**Films that contain chlorine: ionisation energy, band gap and electron affinity**

The table below lists the ionisation energy, band gap and electron affinity of 10 films that contain chlorine, all calculated with PBE0@PBE in GPAW 26.7.0. The atomic positions and cell shapes had already been relaxed with r2SCAN before the present calculations.

```
crystal           crystal structure    film  ionisation energy (eV)  band gap (eV)  electron affinity (eV)
Ba2TlPCl2(11-20)              P-6m2   4.4 Å                   3.721            1.8                     1.9
AgCl(001)                 rock salt  13.6 Å                   7.010            3.2                     3.8
Cs2TeCl6(111)                 Fm-3m  12.0 Å                   6.917            4.2                     2.7
KCl(110)                  CsCl type  10.6 Å                   6.962            6.2                     0.7
Li3ICl2(110)                 I4/mmm  13.7 Å                   7.297            6.4                     0.9
RbK2Cl3(010)                   Immm   6.4 Å                   7.519            6.8                     0.7
NaCl(001)                 rock salt   8.4 Å                   8.124            7.1                     1.0
BaClF(100)                   P4/nmm   4.3 Å                   8.588            7.5                     1.1
KClO3(010)                   P2_1/m   5.6 Å                   8.373            7.7                     0.7
CsClO4(001)                   F-43m   8.1 Å                   8.803            8.1                     0.7
```

If the crystals are compared in pairs, the one with the larger band gap mostly has the higher ionisation energy too. Cs2TeCl6(111) and AgCl(001) show that the rule can fail. The band gap is larger for Cs2TeCl6(111) (4.2 eV) than for AgCl(001) (3.2 eV), whereas the ionisation energy is lower for Cs2TeCl6(111) (6.917 eV) than for AgCl(001) (7.010 eV). The band gap ranges from 1.8 eV for Ba2TlPCl2(11-20) to 8.1 eV for CsClO4(001).